## Mean nearest-neighbour distances of crystals that contain tin

We have now calculated the mean nearest-neighbour distances for 12 crystals that contain tin, using MACE-MPA-0 in MACE 0.3.16, and the results are collected in the table. Unlike the other columns, the mean atomic mass comes straight from the formula rather than from the calculations.

| crystal | structure | mean atomic mass (u) | mean nearest-neighbour distance (Å) |
|---|---|---|---|
| AgAuSn3 | C2 | 132 | 2.857 |
| Y4Pt4Ge3Sn | P-43m | 123 | 2.799 |
| Cu3Au3Sn2 | R-3m | 127 | 2.754 |
| Co2Sn3 | P-4c2 | 95 | 2.550 |
| SiGe4Sn3 | P-43m | 84 | 2.521 |
| Sn3C | R3m | 92 | 2.405 |
| K4SnO4 | P-1 | 38 | 2.319 |
| BaSnO3 | cubic perovskite | 61 | 2.265 |
| BaSrTaSnO6 | P4mm | 62 | 2.192 |
| HfSnPb2O6 | P4mm | 81 | 2.160 |
| Na4SnO4 | P-1 | 31 | 2.154 |
| Zr3Sn3N8 | R3 | 53 | 2.083 |

The mean nearest-neighbour distance is largest for AgAuSn3 and smallest for Zr3Sn3N8, with values of 2.857 Å and 2.083 Å. Where the mean nearest-neighbour distance is larger, the mean atomic mass is usually higher too.

K4SnO4 and HfSnPb2O6 go against this. The mean nearest-neighbour distance of K4SnO4 is larger (2.319 Å versus 2.160 Å), but its mean atomic mass, 38 u, is lower than the 81 u of HfSnPb2O6. The mean nearest-neighbour distance barely separates HfSnPb2O6 from Na4SnO4, at 2.160 Å and 2.154 Å, while the mean atomic mass does, at 81 u and 31 u.

Keep in mind that these results say nothing about whether every crystal here can actually be made. Some exist only on paper.